### Calculated minimum optical phonon frequency and shear modulus of crystals of space group Pmn2_1

Each of the 14 crystals of space group Pmn2_1 below appears with its minimum optical phonon frequency and shear modulus. The values come from calculations with PET-OMat-S in UPET 0.3.1.

```
crystal	min. optical phonon at Γ (cm⁻¹)	shear modulus (GPa)
NbCo2ReP2	102	110.8
CoIrSi2	108	85.5
ZrMnSi2	122	81.6
HfMnSi2	116	81.5
TiMnSi2	130	81.0
MnCrSi2	127	79.5
TiAl2Cu	87	56.2
HfIrSi2	83	53.9
TiAl2Pt	68	42.4
Ga2CoCu	82	40.4
YVAs4	64	40.1
ZrNiSiGe	72	32.8
MgCuO2	87	31.1
CoAuSi2	55	28.6
```

- TiMnSi2 has the highest minimum optical phonon frequency in the table, 130 cm⁻¹, and CoAuSi2 the lowest, 55 cm⁻¹.
- The shear modulus and the minimum optical phonon frequency mostly rise together in this table.
- One exception involves NbCo2ReP2 and TiMnSi2. Although NbCo2ReP2 has the higher shear modulus, with 110.8 GPa against 81.0 GPa, its minimum optical phonon frequency of 102 cm⁻¹ is lower than that of TiMnSi2, 130 cm⁻¹.
- Of the crystals in the table, 4 contain manganese. Their mean minimum optical phonon frequency is 124 cm⁻¹, against 81 cm⁻¹ for the remainder.
- Replacing one element by the next in its group lowers the minimum optical phonon frequency each time: TiMnSi2 130 cm⁻¹, ZrMnSi2 122 cm⁻¹, HfMnSi2 116 cm⁻¹.